# Defect formation energy, outward shift of the neighbours and density of states near the Fermi level of point defects in crystals that contain cobalt, a worked exercise

The table below lists the defect formation energy, outward shift of the neighbours and density of states near the Fermi level of 13 point defects in crystals that contain cobalt, all calculated with LDA in the unnamed code.

```json
[
  {"crystal": "Sc4Co7Ge6", "crystal structure": "Im-3m", "defect": "Sc vacancy, cell of 33 atoms", "defect formation energy (eV)": 4.268, "mean outward shift of neighbours (Å)": -0.07, "DOS within 0.4 eV of the Fermi level (states/eV per atom)": 0.7},
  {"crystal": "CoNi3Si8", "crystal structure": "P4/mmm", "defect": "Co vacancy, cell of 47 atoms", "defect formation energy (eV)": 3.626, "mean outward shift of neighbours (Å)": -0.08, "DOS within 0.4 eV of the Fermi level (states/eV per atom)": 0.3},
  {"crystal": "LaCo2Ge", "crystal structure": "R-3m", "defect": "Ge vacancy, cell of 31 atoms", "defect formation energy (eV)": 3.299, "mean outward shift of neighbours (Å)": -0.16, "DOS within 0.4 eV of the Fermi level (states/eV per atom)": 1.0},
  {"crystal": "Co3PdSi8", "crystal structure": "Cmmm", "defect": "Si vacancy (next to 4 Co and 6 Si), cell of 23 atoms", "defect formation energy (eV)": 2.748, "mean outward shift of neighbours (Å)": -0.01, "DOS within 0.4 eV of the Fermi level (states/eV per atom)": 0.4},
  {"crystal": "CoO", "crystal structure": "R-3m", "defect": "O vacancy, cell of 27 atoms", "defect formation energy (eV)": 2.727, "mean outward shift of neighbours (Å)": -0.14, "DOS within 0.4 eV of the Fermi level (states/eV per atom)": 0.9},
  {"crystal": "Fe3CoB2", "crystal structure": "Fmm2", "defect": "Fe vacancy (next to 4 B, 3 Co and 8 Fe), +1.6% biaxial strain in the (010) plane, cell of 23 atoms", "defect formation energy (eV)": 2.439, "mean outward shift of neighbours (Å)": -0.03, "DOS within 0.4 eV of the Fermi level (states/eV per atom)": 1.0},
  {"crystal": "CoPd2RuSi8", "crystal structure": "P2/m", "defect": "Si vacancy (next to 2 Co, 1 Pd, 1 Ru and 6 Si), cell of 23 atoms", "defect formation energy (eV)": 2.206, "mean outward shift of neighbours (Å)": -0.01, "DOS within 0.4 eV of the Fermi level (states/eV per atom)": 0.4},
  {"crystal": "Co2P", "crystal structure": "I4/mmm", "defect": "Co vacancy, +1.5% biaxial strain in the (001) plane, cell of 23 atoms", "defect formation energy (eV)": 1.686, "mean outward shift of neighbours (Å)": 0.03, "DOS within 0.4 eV of the Fermi level (states/eV per atom)": 0.6},
  {"crystal": "Fe3CoNiPt", "crystal structure": "P3m1", "defect": "Ni vacancy, cell of 35 atoms", "defect formation energy (eV)": 1.357, "mean outward shift of neighbours (Å)": -0.05, "DOS within 0.4 eV of the Fermi level (states/eV per atom)": 1.0},
  {"crystal": "Ti4Co7Ge6", "crystal structure": "Im-3m", "defect": "Ti-on-Co antisite (6-fold site), cell of 34 atoms", "defect formation energy (eV)": 1.347, "mean outward shift of neighbours (Å)": 0.08, "DOS within 0.4 eV of the Fermi level (states/eV per atom)": 0.6},
  {"crystal": "Co4NiSi10", "crystal structure": "R-3m", "defect": "Ni-on-Si antisite (site 1 of 5), cell of 45 atoms", "defect formation energy (eV)": 1.289, "mean outward shift of neighbours (Å)": -0.01, "DOS within 0.4 eV of the Fermi level (states/eV per atom)": 0.3},
  {"crystal": "MnCoNi3Pt3", "crystal structure": "P-4m2", "defect": "Pt-on-Ni antisite (next to 2 Co, 2 Mn, 2 Ni and 6 Pt), cell of 32 atoms", "defect formation energy (eV)": 0.087, "mean outward shift of neighbours (Å)": 0.04, "DOS within 0.4 eV of the Fermi level (states/eV per atom)": 1.3},
  {"crystal": "CoPdTe4", "crystal structure": "P2/m", "defect": "Pd-on-Co antisite, −1.6% biaxial strain in the (001) plane, cell of 24 atoms", "defect formation energy (eV)": -0.222, "mean outward shift of neighbours (Å)": 0.15, "DOS within 0.4 eV of the Fermi level (states/eV per atom)": 0.4}
]
```

As a general tendency, where the defect formation energy is higher, the outward shift of the neighbours is smaller. Compare the Si vacancy in Co3PdSi8 with the Ni vacancy in Fe3CoNiPt: the Si vacancy in Co3PdSi8 has the higher defect formation energy, 2.748 eV as against 1.357 eV, and yet its outward shift of the neighbours (−0.01 Å) is larger than that of the Ni vacancy in Fe3CoNiPt (−0.05 Å). We treat the defects as neutral and quote their energies for exchange of atoms with the pure elements.